## Ionisation energy, mean nearest-neighbour distance, surface energy and minimum direct gap of films that contain indium

The table below lists the ionisation energy, mean nearest-neighbour distance, surface energy and minimum direct gap of 16 films that contain indium, all calculated with PBEsol in GPAW 26.7.0.

| crystal | crystal structure | film | ionisation energy (eV) | mean nearest-neighbour distance (Å) | surface energy (J/m²) | minimum direct gap (eV) |
|---|---|---|---|---|---|---|
| Al3Ga2InAs6(010) | Cm | 6.1 Å | 5.27 | 2.47 | 0.77 | 0.4 |
| InSb(110) | zinc blende | 13.9 Å | 4.53 | 2.80 | 0.45 | 0.5 |
| InAs(10-10) | wurtzite | 7.4 Å | 4.92 | 2.59 | 0.46 | 0.8 |
| AgInTe2(11-20) | P3m1 | 6.8 Å | 5.14 | 2.72 | 0.23 | 0.8 |
| GaInAs2(010) | Cm | 8.3 Å | 4.96 | 2.50 | 0.58 | 1.0 |
| InP(10-10) | wurtzite | 10.8 Å | 5.15 | 2.50 | 0.61 | 1.0 |
| AlInS3(11-20) | R3c | 12.6 Å | 6.13 | 2.39 | 0.64 | 1.0 |
| InTlTe2(101) | I4/mcm | 8.1 Å | 4.79 | 2.88 | 0.41 | 1.1 |
| GaIn2As3(100) | I-4m2 | 4.2 Å | 5.07 | 2.51 | 0.49 | 1.1 |
| CsInTe3(010) | P2_1/c | 19.9 Å | 4.27 | 2.99 | 0.10 | 1.2 |
| In2O3(0001) | P3_121 | 4.9 Å | 6.75 | 2.03 | 1.31 | 1.2 |
| InAgS2(110) | I-42d | 8.2 Å | 5.84 | 2.43 | 0.42 | 1.2 |
| GaIn2Sb3(100) | Imm2 | 4.5 Å | 4.82 | 2.67 | 0.40 | 1.3 |
| InTlS2(11-20) | P6_3/mmc | 7.7 Å | 5.36 | 2.65 | 0.35 | 1.4 |
| Al5InAs6(010) | Cm | 18.3 Å | 5.26 | 2.46 | 0.81 | 1.5 |
| In2CS(11-20) | P3m1 | 3.8 Å | 5.17 | 2.19 | 0.70 | 1.5 |

Among the crystals listed, In2O3(0001) has the highest ionisation energy, at 6.75 eV, while CsInTe3(010) has the lowest, at 4.27 eV. In general, the mean nearest-neighbour distance falls as the ionisation energy rises, though not in every case. The trend does not hold for InTlS2(11-20) and GaInAs2(010). Although the ionisation energy of InTlS2(11-20) is higher (5.36 eV compared with 4.96 eV), its mean nearest-neighbour distance of 2.65 Å is larger than the 2.50 Å of GaInAs2(010).